The table lists the ionisation energy, minimum direct gap and electron affinity of 19 films with (100) faces, calculated with LDA in GPAW. The crystal structures were relaxed beforehand with a different method, PBEsol.

\begin{tabular}{lrrrrr}
\hline
crystal & crystal structure & film & ionisation energy (eV) & minimum direct gap (eV) & electron affinity (eV) \\
\hline
SiO2(100) & rutile & 18.9 Å & 8.8 & 4.64 & 4.2 \\
MgH2(100) & rutile & 20.1 Å & 6.1 & 3.31 & 3.2 \\
GaNO4(100) & I-4 & 4.5 Å & 8.1 & 3.29 & 4.9 \\
HfO2(100) & – & 9 Å, Hf at the surface & 5.6 & 3.23 & 2.4 \\
AlGaO3(100) & C2/m & 17.7 Å & 7.5 & 3.19 & 4.4 \\
LiSbBr2F2(100) & Pmn2\_1 & 7.8 Å & 6.9 & 3.05 & 3.9 \\
Na2LiH3S3(100) & – & 11 Å, Li at the surface & 5.9 & 2.78 & 3.1 \\
Zn3Se2S(100) & Cmc2\_1 & 11.7 Å & 6.1 & 1.98 & 4.1 \\
LiGaO2(100) & Pna2\_1 & 13.5 Å & 6.0 & 1.94 & 4.1 \\
SnSiO4(100) & P-42\_1m & 6.7 Å & 7.8 & 1.75 & 6.1 \\
SnO2(100) & P4\_2/mnm & 7.2 Å & 8.1 & 1.59 & 6.6 \\
Ga2InP3(100) & I-4m2 & 3.9 Å & 5.5 & 1.51 & 4.0 \\
CdPbS2(100) & Pmn2\_1 & 3.9 Å & 5.5 & 1.25 & 4.2 \\
Al2GaP2N(100) & Imm2 & 3.6 Å & 5.6 & 1.19 & 4.4 \\
MgZnCdO3(100) & Imm2 & 8.3 Å & 5.9 & 0.98 & 4.9 \\
BaZnAsF(100) & P4/nmm & 4.2 Å & 4.1 & 0.95 & 3.2 \\
Si3GeSn2(100) & Imm2 & 8.2 Å, H-capped & 4.6 & 0.81 & 3.8 \\
AlGa2P3(100) & Imm2 & 5.8 Å & 5.7 & 0.66 & 5.3 \\
In3Sb2As(100) & I-4m2 & 9.1 Å & 4.8 & 0.54 & 4.3 \\
\hline
\end{tabular}

The minimum direct gap ranges from 0.54 eV for In3Sb2As(100) to 4.64 eV for SiO2(100). Most crystals with a larger minimum direct gap also show a higher ionisation energy. HfO2(100) departs from the tendency relative to SnO2(100): a larger minimum direct gap (3.23 eV against 1.59 eV) with a lower ionisation energy (5.6 eV against 8.1 eV). With a minimum direct gap of 3.29 eV for GaNO4(100) and 3.23 eV for HfO2(100), the two are almost equal in minimum direct gap. Their ionisation energy, at 8.1 eV and 5.6 eV, is not.